# Table of density and c-axis product of resistivity and mean free path for crystals of space group I4/mmm

The values in the following table are density and c-axis product of resistivity and mean free path for 13 crystals of space group I4/mmm, all computed with PBE in VASP 6.6.1.

| crystal | density (g/cm³) | c-axis product of resistivity and mean free path (×10⁻¹⁶ Ω m²) |
|---|---|---|
| BaGa2B2 | 5.6 | 24.630 |
| SrCo2As2 | 6.4 | 22.269 |
| LaRh2B2C | 8.0 | 19.649 |
| Hf2Zn | 11.8 | 18.915 |
| Ag2Pt | 13.5 | 13.371 |
| CaAu2Si2 | 8.4 | 12.539 |
| LaCo2B2 | 7.0 | 11.260 |
| LaAl4 | 3.8 | 10.358 |
| LaFe2Si2 | 6.2 | 9.118 |
| CsO2 | 3.7 | 8.857 |
| HfCo2Si2 | 8.8 | 8.276 |
| Co2PdPt | 13.0 | 7.200 |
| LuNi2Si2 | 7.9 | 7.034 |

In this table I see no clear relation between density and c-axis product of resistivity and mean free path.